The table lists 6 tungsten vacancies in crystals that contain oxygen with their defect formation energy, maximum gap near the Fermi level and maximum shift of a host atom, calculated with PBEsol in VASP.

```
crystal   crystal structure                                                                defect  defect formation energy (eV)  max. gap near the Fermi level (eV)  max. shift of a host atom (Å)
W3MoO12                P4mm                             W vacancy (site 2 of 3), cell of 31 atoms                        19.125                                 0.5                            0.3
WMoO6                  P4mm  W vacancy, −1.6% biaxial strain in the (001) plane, cell of 31 atoms                        18.041                                 1.7                            0.5
ZnCdW2O8                 P2                             W vacancy (6-fold site), cell of 23 atoms                        17.104                                 2.0                            0.4
ZnWO4                  P2/c                                           W vacancy, cell of 23 atoms                        16.687                                 2.3                            0.4
WO3                 P-42_1m                                           W vacancy, cell of 31 atoms                        12.672                                 1.2                            2.3
CaWO4                I4_1/a                                           W vacancy, cell of 23 atoms                        12.210                                 2.4                            1.1
```

The maximum gap near the Fermi level ranges from 0.5 eV for the W vacancy in W3MoO12 to 2.4 eV for the W vacancy in CaWO4. Where the defect formation energy is higher, the maximum gap near the Fermi level is mostly smaller. The W vacancy in ZnCdW2O8 and the W vacancy in WO3 run against this. The W vacancy in ZnCdW2O8 has the higher defect formation energy (17.104 eV against 12.672 eV), but its maximum gap near the Fermi level, 2.0 eV, is larger than the 1.2 eV of the W vacancy in WO3.

All defects were taken as neutral. Their energies refer to atoms exchanged with the pure elements.